The table below gives the Fermi velocity and density of states near the Fermi level of 15 crystals of space group P-6m2, calculated with PBE in FLEUR. Before these calculations, all structures were relaxed with PBEsol. Mean atomic masses are derived from the formulas and are not outputs of the calculations.

```
crystal,mean Fermi velocity (×10⁵ m/s),DOS within 0.2 eV of the Fermi level (states/eV per atom),mean atomic mass (u)
BaPtPb,5.42,0.64,180
BaLu2Hf,2.96,1.03,166
In2Bi,10.10,0.46,146
SrGeSn,7.17,0.44,93
Cu2PdSn,7.55,0.45,88
NbMoAs2,3.79,0.70,85
HfTi3,2.53,1.02,81
HfRuN2,2.83,0.66,77
Mo2AsP,5.77,0.43,74
Nb2SeS,4.65,0.72,74
VWN2,4.45,0.48,66
TiTaN2,2.57,0.64,64
Ni2SeS,3.79,0.63,57
Ti2BrN,2.95,0.56,47
Al3Rh,5.33,0.48,46
```

The highest density of states near the Fermi level in the table belongs to BaLu2Hf, at 1.03 states/eV per atom, and the lowest to Mo2AsP, at 0.43 states/eV per atom. On the whole, the density of states near the Fermi level and the Fermi velocity move in opposite directions: a higher density of states near the Fermi level mostly goes with a lower Fermi velocity. Compare Nb2SeS with Ti2BrN: the density of states near the Fermi level is 0.72 states/eV per atom for Nb2SeS and 0.56 states/eV per atom for Ti2BrN, so Nb2SeS has the higher density of states near the Fermi level. Its Fermi velocity, however, is higher, 4.65 ×10⁵ m/s against 2.95 ×10⁵ m/s. Taking only the 3 crystals that contain hafnium, the density of states near the Fermi level averages 0.90 states/eV per atom. The remaining crystals average 0.55 states/eV per atom.